The table below lists the calculated estimated Vickers hardness, minimum optical phonon frequency and elastic constant C11 of 15 crystals that contain arsenic, obtained with PBEsol in SIESTA.

```
crystal	structure	estimated Vickers hardness (GPa)	min. optical phonon at Γ (cm⁻¹)	C11 (GPa)
In5Sb3As2	I-4m2	3.32	33	80.7
In5As2N3	I-4m2	4.07	33	126.8
GaInAs2	P3m1	4.65	44	102.3
AlGa2SbAs2	P3m1	5.36	46	114.4
In3As2P	I-4m2	4.21	49	102.8
AlGaSbAs	P3m1	5.15	51	112.2
Al3SbAs2	P3m1	5.31	52	116.4
In3AsP2	I-4m2	4.49	54	108.4
In2AsP	P-4m2	4.27	57	103.9
Al3As2P	P3m1	6.30	67	139.8
AlAs	wurtzite	5.73	69	128.1
Al2SbAs	P-4m2	5.00	74	112.8
Al3AsP2	P3m1	6.53	75	145.3
Al2AsP	R3m	6.37	86	141.4
Al3As2P	I-4m2	6.24	88	138.4
```

The estimated Vickers hardness and the minimum optical phonon frequency tend to rise together, with a higher estimated Vickers hardness generally accompanied by a higher minimum optical phonon frequency. Still, there are departures from the trend, such as AlGa2SbAs2 and In2AsP. Here AlGa2SbAs2 has the higher estimated Vickers hardness, at 5.36 GPa against 4.27 GPa, while its minimum optical phonon frequency is lower, at 46 cm⁻¹ against 57 cm⁻¹. Taken as a group, the 6 crystals that contain indium show a mean minimum optical phonon frequency of 45 cm⁻¹. For the remaining crystals the mean is 68 cm⁻¹.